## Data for crystals that contain lithium: volume per atom and elastic constant C44

For 16 crystals that contain lithium, the volume per atom and elastic constant C44 were calculated with CHGNet 0.3.0, using the chgnet package. The values are given in the table below.

```
crystal	volume per atom (Å³)	C44 (GPa)
LiCrS2 (P-3m1)	16.045	20.68
LiZnN (half-Heusler)	9.957	24.22
LiInTe2 (I-42d)	33.833	2.37
LiCd (Fd-3m)	19.108	12.61
LiGa (Fd-3m)	15.448	5.12
LiNbO3 (R3c)	11.164	43.03
Li4Co3RuO8 (R-3m)	8.613	29.66
Li2NbSbO6 (R-3)	10.980	82.34
Li2MoSnO6 (R3)	11.812	3.09
LiPb (CsCl type)	22.553	9.47
LiAg (CsCl type)	16.345	24.61
Li2TaSbO6 (R-3)	10.885	90.06
LiGa2Ni (Heusler)	13.024	15.21
Li2NbVO6 (R3)	10.460	37.92
LiTaO3 (R3c)	10.937	67.22
LiIn (CsCl type)	19.645	7.05
```

Of the crystals listed, Li2TaSbO6 has the highest elastic constant C44, at 90.06 GPa, and LiInTe2 the lowest, at 2.37 GPa. For most entries, a higher elastic constant C44 is accompanied by a smaller volume per atom. LiCd and Li2MoSnO6 run against this tendency. Although LiCd has the higher elastic constant C44 (12.61 GPa, compared with 3.09 GPa for Li2MoSnO6), its volume per atom of 19.108 Å³ is larger than the 11.812 Å³ of Li2MoSnO6. The 7 crystals that contain oxygen have a mean elastic constant C44 of 50.47 GPa, the others one of 13.48 GPa.